# The interlayer binding energy, layer spacing and mean nearest-neighbour distance of sheets that contain tellurium

This table collects the calculated interlayer binding energy, layer spacing and mean nearest-neighbour distance of 11 sheets that contain tellurium. All values come from PET-OMat-S+D3(BJ) calculations carried out in UPET.

```
crystal,form,binding energy of the two layers (J/m²),layer spacing (Å),mean nearest-neighbour distance (Å)
MoTeS,"parallel, Te over Mo",0.59,6.4061,2.516
WTeS,"parallel, S over Te",0.41,7.0432,2.524
GaTe,"parallel, Te over Ga",0.30,8.2184,2.564
ZnSnTe2,"parallel, Te over a hollow",0.37,8.1710,2.711
InTe,"parallel, Te over a hollow",0.31,8.6726,2.823
BiAsTeSe2,"turned 180°, Te over Bi",0.37,9.6848,2.833
InSbTeSe2,"parallel, Te over Se",0.24,10.3641,2.844
Bi2TeSe2,"parallel, Se over Se",0.18,10.7873,2.943
Sb2Te2Se,"turned 180°, Se over Te",0.21,10.7811,2.947
MnBi2Te4,"turned 180°, Te over Bi",0.37,13.6686,2.974
Bi2Te3,"parallel, Te over Bi",0.36,10.4753,3.093
```

- Of the crystals listed, Bi2Te3 has the largest mean nearest-neighbour distance (3.093 Å) and MoTeS the smallest mean nearest-neighbour distance (2.516 Å).
- Where the mean nearest-neighbour distance is larger, the layer spacing is generally larger too.
- One departure from the tendency involves Bi2Te3 and Bi2TeSe2. Although Bi2Te3 has the larger mean nearest-neighbour distance of the two, at 3.093 Å against 2.943 Å, its layer spacing of 10.4753 Å is smaller than the 10.7873 Å of Bi2TeSe2.